# Table of Poisson's ratio, mean nearest-neighbour distance, shear modulus and bulk modulus for crystals of four elements

For 10 crystals of four elements, the Poisson's ratio, mean nearest-neighbour distance, shear modulus and bulk modulus were calculated with PET-OMat-S in UPET 0.3.1 and are given in the table.

| crystal | Poisson's ratio | mean nearest-neighbour distance (Å) | shear modulus (GPa) | bulk modulus (GPa) |
|---|---|---|---|---|
| Lu3YNi4Sb4 (P-43m) | 0.2165 | 2.711 | 63.9 | 91 |
| Mn3Co2PtGe6 (Cmmm) | 0.2831 | 2.491 | 74.3 | 146 |
| Li3Fe3PtO8 (R-3m) | 0.2971 | 2.079 | 47.3 | 101 |
| Li2AlGa2Sn (Cm) | 0.3171 | 2.676 | 17.8 | 43 |
| Al3NiPtRu (C2/m) | 0.3278 | 2.569 | 69.7 | 179 |
| Pd3PtSi3Ge (Cc) | 0.3281 | 2.458 | 55.8 | 144 |
| Ti6Co2NiW3 (Cmmm) | 0.3511 | 2.645 | 56.5 | 171 |
| In3Cu3AgSn (Pmm2) | 0.3529 | 2.671 | 20.5 | 63 |
| CoNi2PdSi8 (Cm) | 0.3849 | 2.340 | 36.2 | 145 |
| Co2CuAuSn2 (P-3m1) | 0.4108 | 2.618 | 24.9 | 131 |

The values of shear modulus span from 74.3 GPa for Mn3Co2PtGe6 down to 17.8 GPa for Li2AlGa2Sn. A higher bulk modulus mostly goes with a higher shear modulus in this table.

Compared with Lu3YNi4Sb4, CoNi2PdSi8 goes against the tendency. Its bulk modulus is higher (145 GPa against 91 GPa), but its shear modulus is lower (36.2 GPa against 63.9 GPa). Mn3Co2PtGe6 and CoNi2PdSi8 have nearly the same bulk modulus (146 GPa and 145 GPa) but clearly different shear moduli (74.3 GPa and 36.2 GPa). For the 3 crystals that contain tin, the mean shear modulus is 21.1 GPa, against 57.7 GPa for the rest.